# Calculated formation energy and density of states near the Fermi level of crystals that contain titanium

Using VASP at the PBE level, we obtain the formation energy and density of states near the Fermi level of 9 crystals that contain titanium, listed in the table.

| crystal | structure | formation energy (eV/atom) | DOS within 0.2 eV of the Fermi level (states/eV per atom) |
|---|---|---|---|
| CaTiTeO2 | P3m1 | -2.27 | 0.248 |
| TiVPb2O6 | P4/mmm | -2.09 | 0.220 |
| Ti2TaAlRu4 | P4/mmm | -0.73 | 0.187 |
| HfTi3Si2Ge2 | Pm | -0.66 | 0.296 |
| TiTaWC3 | I4mm | -0.52 | 0.319 |
| Ca3TiAs2C | P-6m2 | -0.41 | 0.564 |
| YTiCoNi | Pmc2_1 | -0.21 | 0.941 |
| TiMo5 | P2/m | -0.09 | 0.625 |
| TiV | Cmmm | 0.12 | 2.078 |

Sorting by formation energy, we find that the density of states near the Fermi level mostly rises along with it. A case that does not fit is the comparison of Ti2TaAlRu4 (formation energy -0.73 eV/atom, density of states near the Fermi level 0.187 states/eV per atom) with CaTiTeO2 (formation energy -2.27 eV/atom, density of states near the Fermi level 0.248 states/eV per atom), where the higher formation energy is accompanied by a lower density of states near the Fermi level.